The table lists the surface energy, electron affinity, minimum direct gap and ionisation energy of 12 films that contain oxygen. All values were calculated with PBEsol in GPAW.

\begin{tabular}{lrrrrrr}
\hline
crystal & crystal structure & film & surface energy (J/m²) & electron affinity (eV) & minimum direct gap (eV) & ionisation energy (eV) \\
\hline
Ti2N2O(010) & Cmc2\_1 & 9.0 Å & 1.421 & 2.6 & 2.142 & 4.70 \\
AgBiO2(010) & C2/m & 5.3 Å & 0.483 & 3.5 & 1.300 & 4.82 \\
Bi2O3(010) & P2\_1/c & 16.2 Å & 0.336 & 3.0 & 2.293 & 5.07 \\
SrHf2PbO6(100) & I-42m & 5.7 Å & 1.062 & 1.4 & 3.798 & 5.09 \\
TiSiN2O(010) & Cc & 11.6 Å & 1.592 & 3.4 & 1.864 & 5.23 \\
YClO(100) & P4/nmm & 5.8 Å & 0.933 & 2.0 & 4.228 & 5.83 \\
AlCoO3(0001) & R-3 & 17.1 Å & 1.644 & 5.2 & 0.733 & 5.84 \\
Y2TeO6(10-11) & R-3 & 14.7 Å & 0.769 & 3.1 & 2.934 & 6.00 \\
SiGeO4(100) & C2/m & 8.7 Å & 1.893 & 6.2 & 0.412 & 6.42 \\
ZnSiO3(001) & C2/m & 11.0 Å & 0.776 & 4.8 & 2.881 & 7.64 \\
SnSiO4(100) & P-42\_1m & 4.5 Å & 0.609 & 5.3 & 2.631 & 7.97 \\
SiO2(0001) & P3\_121 & 5.4 Å & 2.342 & 4.7 & 3.674 & 8.28 \\
\hline
\end{tabular}

There is a clear tendency here. Where the ionisation energy is higher, the electron affinity is usually larger too. YClO(100) and AgBiO2(010) are an exception. YClO(100) has a higher ionisation energy than AgBiO2(010) (5.83 eV and 4.82 eV), but a smaller electron affinity (2.0 eV and 3.5 eV). YClO(100) and AlCoO3(0001) have nearly the same ionisation energy (5.83 eV and 5.84 eV) but clearly different electron affinity (2.0 eV and 5.2 eV). In the table, 5 crystals contain silicon. Their mean electron affinity is 4.9 eV, compared with 3.0 eV for the rest.